Crystals that contain zinc compared by density and volume per atom

I calculated the density and volume per atom for 9 crystals that contain zinc with PBE, using VASP 6.6.1, and put the results in the table below. The values for mean atomic mass follow from the formula alone and weren't calculated.

\begin{tabular}{lrrrr}
\hline
crystal & structure & density (g/cm³) & mean atomic mass (u) & volume per atom (Å³) \\
\hline
MgZn4O & I-42m & 4.8 & 50.30 & 17.27 \\
SrSc3Zn & Pm-3m & 3.3 & 57.57 & 29.32 \\
Zn3Sb4O6F6 & I-43m & 5.2 & 47.01 & 15.10 \\
ZnS & P4\_12\_12 & 4.0 & 48.72 & 20.27 \\
Zn3Se2S & Cmc2\_1 & 4.8 & 64.36 & 22.42 \\
Zn3N4 & Pm-3m & 5.6 & 36.02 & 10.70 \\
ZnSeS & P4/mmm & 4.3 & 58.80 & 22.50 \\
ZnS & I-43m & 3.1 & 48.72 & 25.69 \\
ZnC3 & P6\_3/mmc & 3.4 & 25.35 & 12.34 \\
\hline
\end{tabular}

At the top end for density is Zn3N4 with 5.6 g/cm³. At the bottom is ZnS (I-43m) with 3.1 g/cm³. Crystals with a larger volume per atom mostly have a lower density, though not in every case. One exception is Zn3Se2S compared with ZnC3: the volume per atom of Zn3Se2S is larger (22.42 Å³ against 12.34 Å³), but its density is higher, at 4.8 g/cm³ against 3.4 g/cm³. Heavier atoms are what make Zn3Se2S denser than ZnC3: a mean atomic mass of 64.36 u versus 25.35 u. That outweighs the larger volume per atom of Zn3Se2S, since density is just mean atomic mass over volume per atom.